LAMMPS calculations at the Stillinger-Weber level gave the density and volume per atom of the 12 crystals of space group P6_3mc listed here. Mean atomic masses are taken from the formula and were not calculated.

\begin{tabular}{lrrr}
\hline
crystal & density (g/cm³) & volume per atom (Å³) & mean atomic mass (u) \\
\hline
Zn3SeS2 & 4.50 & 20.88 & 56.5 \\
CdZnS2 & 4.53 & 22.16 & 60.5 \\
Zn3Se2S & 4.89 & 21.85 & 64.4 \\
Zn3HgS4 & 5.17 & 21.07 & 65.6 \\
Cd4HgS5 & 5.41 & 24.89 & 81.1 \\
Zn2CdSe3 & 5.47 & 24.30 & 80.0 \\
ZnTe & 5.64 & 28.39 & 96.5 \\
ZnHgS2 & 6.14 & 22.32 & 82.5 \\
Cd4HgSe5 & 6.25 & 27.77 & 104.5 \\
HgCdTe2 & 6.97 & 33.84 & 142.1 \\
HgS & 7.69 & 25.13 & 116.3 \\
Hg2TeS & 8.03 & 29.01 & 140.2 \\
\hline
\end{tabular}

As a rule, a larger volume per atom goes with a higher mean atomic mass in this table. One exception: CdZnS2 has a larger volume per atom than Zn3HgS4 (22.16 Å³ against 21.07 Å³), while its mean atomic mass is lower (60.5 u against 65.6 u). Averaged over the 3 crystals that contain tellurium, the volume per atom is 30.41 Å³. The remaining crystals average 23.37 Å³. Cd4HgS5 (24.89 Å³) and HgS (25.13 Å³) nearly match in volume per atom. In mean atomic mass they differ clearly, 81.1 u against 116.3 u. The volume per atom ranges from 20.88 Å³ for Zn3SeS2 to 33.84 Å³ for HgCdTe2.